### Table of maximum atomic spin moment and gap between filled and empty levels for aluminium vacancies

PBE calculations in SIESTA 5.4.2 give the maximum atomic spin moment and gap between filled and empty levels shown below for 7 aluminium vacancies. All crystal structures had been relaxed with r2SCAN before these calculations.

\begin{tabular}{lrrrr}
\hline
crystal & crystal structure & defect & max. spin moment of an atom (μB) & gap between filled and empty levels (eV) \\
\hline
Cs3AlF6 & Fm-3m & Al vacancy, cell of 39 atoms & 0.40 & 0.110 \\
AlN & wurtzite & Al vacancy, cell of 35 atoms & 0.63 & 0.411 \\
Ga3AlN4 & P3m1 & Al vacancy, cell of 31 atoms & 0.75 & 0.170 \\
LuAl3O6 & R3 & Al vacancy (site 2 of 3), cell of 39 atoms & 0.39 & 0.000 \\
TaNbAl2O8 & Pnc2 & Al vacancy (site 2 of 2), cell of 47 atoms & 0.67 & 0.097 \\
MgAl2H8 & – & Al vacancy, sheet, cell of 43 atoms & 0.91 & 1.622 \\
Al3GaO6 & Cm & Al vacancy (site 2 of 3), cell of 29 atoms & 0.77 & 0.226 \\
\hline
\end{tabular}

Broadly, a crystal with a larger gap between filled and empty levels also has a larger maximum atomic spin moment. An exception: the Al vacancy in AlN has the larger gap between filled and empty levels (0.411 eV against 0.170 eV for the Al vacancy in Ga3AlN4) but a smaller maximum atomic spin moment (0.63 μB against 0.75 μB). With 0.91 μB, the Al vacancy in MgAl2H8 tops the table in maximum atomic spin moment. At the bottom is the Al vacancy in LuAl3O6, with 0.39 μB.